For 13 crystals of three elements, the maximum atomic spin moment and formation energy were computed with PBEsol. The program used was VASP. The table summarises the results. The column of mean atomic masses requires no calculation of this kind, since it is determined by the formula alone.

| crystal | structure | max. spin moment of an atom (μB) | mean atomic mass (u) | formation energy (eV/atom) |
|---|---|---|---|---|
| Mn3AlPt4 | Im-3m | 3.8 | 121.51 | −0.41 |
| Ta3AlCo8 | R3m | 0.3 | 86.77 | −0.28 |
| Gd2AsO2 | I4/mmm | 6.8 | 84.28 | −2.73 |
| Ga4Co3Ir | Im-3m | 0.2 | 80.99 | −0.32 |
| InCoCu | P3m1 | 1.4 | 79.10 | 0.41 |
| Fe2Ni9Pt | P4/mmm | 2.8 | 69.58 | −0.07 |
| MnZn2Ge2 | Imm2 | 3.1 | 66.19 | 0.20 |
| KFe2As2 | I4/mmm | 0.8 | 60.13 | −0.31 |
| MnFeCo2 | C2/m | 2.4 | 57.16 | 0.09 |
| Mn5PbS6 | P3m1 | 4.1 | 56.19 | −0.35 |
| TiSbO3 | P4mm | 0.5 | 43.52 | −2.07 |
| CrSnO4 | Cmmm | 2.0 | 39.12 | −1.80 |
| TiV3O8 | C222 | 1.0 | 27.39 | −2.59 |

If we compare mean atomic mass and maximum atomic spin moment, no consistent pattern emerges in this set.